The table lists the density of states near the Fermi level and Fermi velocity of 6 crystals with the fluorite structure that contain oxygen, calculated with LDA in GPAW 26.7.0.

```
crystal  DOS within 0.2 eV of the Fermi level (states/eV per atom)  mean Fermi velocity (×10⁵ m/s)
VO2                                                          0.635                            1.51
NbO2                                                         1.101                            2.03
AuO2                                                         0.805                            3.32
CO2                                                          0.581                            4.27
RhO2                                                         0.472                            4.49
IrO2                                                         0.468                            4.56
```

As a rule, where the density of states near the Fermi level is higher, the Fermi velocity is lower. Exceptions exist. For NbO2, the density of states near the Fermi level is 1.101 states/eV per atom and the Fermi velocity 2.03 ×10⁵ m/s, for VO2 they are 0.635 states/eV per atom and 1.51 ×10⁵ m/s, so the density of states near the Fermi level of NbO2 is higher while its Fermi velocity is higher. At 4.56 ×10⁵ m/s, the Fermi velocity of IrO2 is the highest in the table. At 1.51 ×10⁵ m/s, that of VO2 is the lowest.